### Results for the formation energy and mean nearest-neighbour distance of crystals of three elements

For 15 crystals of three elements, the formation energy and mean nearest-neighbour distance were computed at the PBE level with GPAW. The values are given in the table. The column for mean atomic mass followed from the composition alone and did not depend on the calculations.

| crystal | formation energy (eV/atom) | mean nearest-neighbour distance (Å) | mean atomic mass (u) |
|---|---|---|---|
| NiPtRu2 (Cmmm) | 0.15 | 2.648 | 114.0 |
| TaTlS3 (Pnma) | -0.80 | 2.518 | 96.3 |
| Nb2WGe6 (C222) | -0.20 | 2.661 | 89.5 |
| Pd4SiGe (P-6m2) | -0.43 | 2.573 | 87.7 |
| Ca2InGe (Fmmm) | -0.51 | 3.083 | 66.9 |
| ZnSiSe3 (R3c) | -0.25 | 2.453 | 66.1 |
| LaCeCl6 (P-6) | -2.37 | 2.935 | 61.5 |
| ZnSn3O4 (P4/mmm) | -0.96 | 2.170 | 60.7 |
| ZnWO3 (R-3c) | -1.48 | 2.021 | 59.4 |
| YInN2 (P4/mmm) | -0.66 | 2.407 | 57.9 |
| Zr3NbC4 (Pm-3m) | -0.87 | 2.320 | 51.8 |
| BaTiO3 (Amm2) | -3.07 | 2.071 | 46.6 |
| TaSi3C4 (P-43m) | 0.10 | 1.945 | 39.2 |
| Y2Ti2O7 (Fd-3m) | -3.33 | 2.033 | 35.0 |
| Li2GeS3 (Cc) | -0.91 | 2.285 | 30.4 |

The calculations placed Ca2InGe at the top of the range in mean nearest-neighbour distance, with 3.083 Å, and TaSi3C4 at the bottom, with 1.945 Å. Crystals with a larger mean nearest-neighbour distance mostly showed a higher mean atomic mass as well. Against this tendency, the mean nearest-neighbour distance of LaCeCl6 (2.935 Å) exceeded that of TaTlS3 (2.518 Å), while the mean atomic mass of LaCeCl6, at 61.5 u, was lower than that of TaTlS3, at 96.3 u.